Here are 10 films that contain nitrogen. Their electron affinity and band gap were calculated with LDA in CP2K 2026.2.

```
crystal,crystal structure,film,electron affinity (eV),band gap (eV)
Ge3N4(0001),P6_3/m,6.2 Å,5.0,1.35
Si3N4(0001),P6_3/m,4.4 Å,4.8,1.41
B3AsN2(100),Imm2,7.1 Å,4.5,1.35
GaN(110),zinc blende,9.7 Å,4.5,1.61
MgSnN2(11-20),R3m,3.4 Å,4.4,1.23
AlGaB2N4(11-20),P3m1,4.3 Å,3.7,1.51
Sc2InN3(001),Immm,9.6 Å,3.5,0.67
AlN(110),zinc blende,9.3 Å,3.0,2.84
RbAsC2N2(100),–,"9 Å, As at the surface",2.4,2.44
Al3In2N5(001),–,"10 Å, In at the surface",1.8,0.51
```

The largest electron affinity belongs to Ge3N4(0001) (5.0 eV) and the smallest to Al3In2N5(001) (1.8 eV). There is no clear relation between the band gap and the electron affinity in this table.